Calculated minimum optical phonon frequency, volume per atom, maximum zone-centre phonon frequency without LO shift and density of crystals with the half-Heusler structure

Listed here are 11 crystals with the half-Heusler structure together with their minimum optical phonon frequency, volume per atom, maximum zone-centre phonon frequency without LO shift and density, as calculated in MACE 0.3.16 at the MACE-MPA-0 level.

```
crystal	min. optical phonon at Γ (cm⁻¹)	volume per atom (Å³)	max. phonon at Γ, no LO shift (cm⁻¹)	density (g/cm³)
PdSiAs	124.24	17.866	177.04	6.49
ZrSeO	-205.23	18.370	254.94	5.61
NbCoSb	161.47	17.537	212.13	8.64
ScRhSe	124.50	19.032	178.38	6.60
ZnAlAu	144.97	18.710	218.01	8.56
MnAuSb	112.13	22.521	115.69	9.18
GdNiSb	145.75	21.987	160.99	8.50
KCuO	47.57	17.316	261.20	3.79
InCuPt	101.22	18.215	192.74	11.35
MgAgSb	112.68	23.762	149.62	5.92
HfPtGe	155.85	19.555	169.88	12.63
```

Where the volume per atom is larger, the maximum zone-centre phonon frequency without LO shift is usually lower, although the relation is not strict. Compare ZnAlAu and PdSiAs: the volume per atom is larger for ZnAlAu (18.710 Å³ as opposed to 17.866 Å³), yet the maximum zone-centre phonon frequency without LO shift of ZnAlAu is higher, at 218.01 cm⁻¹ against 177.04 cm⁻¹. The same departure is seen for ZrSeO relative to NbCoSb, where ZrSeO has the larger volume per atom (18.370 Å³ against 17.537 Å³) and yet a maximum zone-centre phonon frequency without LO shift that is higher (254.94 cm⁻¹ versus 212.13 cm⁻¹). Averaged over the 4 crystals that contain antimony, the volume per atom is 21.452 Å³, compared with 18.438 Å³ for the others.

Where a phonon frequency is shown with a minus sign, it is imaginary, and the structure cannot be regarded as stable in this form.